## Table of effective hole mass, density and minimum direct gap for crystals that contain hafnium

The table lists the effective hole mass, density and minimum direct gap of 13 crystals that contain hafnium. All values were calculated with PBE in the unnamed plane-wave code.

| crystal | structure | hole mass (mₑ) | density (g/cm³) | minimum direct gap (eV) |
|---|---|---|---|---|
| Hf2SnPbO6 | Amm2 | 0.6 | 8.8 | 2.51 |
| HfTi2Pb3O9 | P4mm | 0.6 | 8.0 | 2.86 |
| HfGeO4 | P2_1/c | 2.0 | 7.8 | 2.38 |
| ZrHfSn2O8 | Pmmm | 1.8 | 6.9 | 1.78 |
| ZrHf2Si4SnO16 | Immm | 1.8 | 6.2 | 2.14 |
| Zr3HfSe8 | P-4m2 | 0.3 | 6.2 | 0.38 |
| HfTiZn2O6 | C2/m | 0.9 | 5.9 | 2.54 |
| HfSi2GeO8 | I-4m2 | 2.1 | 5.8 | 1.31 |
| HfTiSi2O8 | Immm | 1.9 | 5.7 | 1.41 |
| KLaHf2O6 | C2/m | 2.2 | 5.5 | 3.81 |
| MgHfSi2O7 | C2 | 2.6 | 4.8 | 4.86 |
| Zr3HfS8 | Pmm2 | 0.4 | 4.7 | 0.95 |
| Zr3HfS8 | I-42m | 0.5 | 4.7 | 1.15 |

Of the crystals listed, 3 contain tin. Their mean density is 7.3 g/cm³, while the remaining crystals average 5.9 g/cm³. The minimum direct gap does not follow the density in any consistent way here.